## Calculated Debye temperature, Drude plasma energy and shear modulus for crystals that contain lanthanum

What follows is a table of Debye temperature, Drude plasma energy and shear modulus for 7 crystals that contain lanthanum, computed with PBEsol in VASP.

```
crystal     structure  elastic Debye temperature (K)  Drude plasma energy (eV)  shear modulus (GPa)
LaGa3Rh          I4mm                         248.37                      4.91                30.71
LaHfN2           R-3m                         484.61                      5.39               128.57
LaAg3B2        P6/mmm                         339.56                      5.51                55.90
LaH2         fluorite                         339.01                      3.95                33.30
LaGa3Pt          I4mm                         252.31                      4.52                38.21
LaPt2     cubic Laves                         271.36                      3.02                72.47
LaNi2Si2       I4/mmm                         409.99                      4.63                62.84
```

The Debye temperature ranges from 248.37 K for LaGa3Rh up to 484.61 K for LaHfN2. On the whole, the shear modulus goes up with the Debye temperature: where the Debye temperature is higher, the shear modulus is mostly higher too. An example that does not fit is LaAg3B2, whose Debye temperature of 339.56 K is higher than the 271.36 K of LaPt2, while its shear modulus, at 55.90 GPa, is lower than the 72.47 GPa of LaPt2.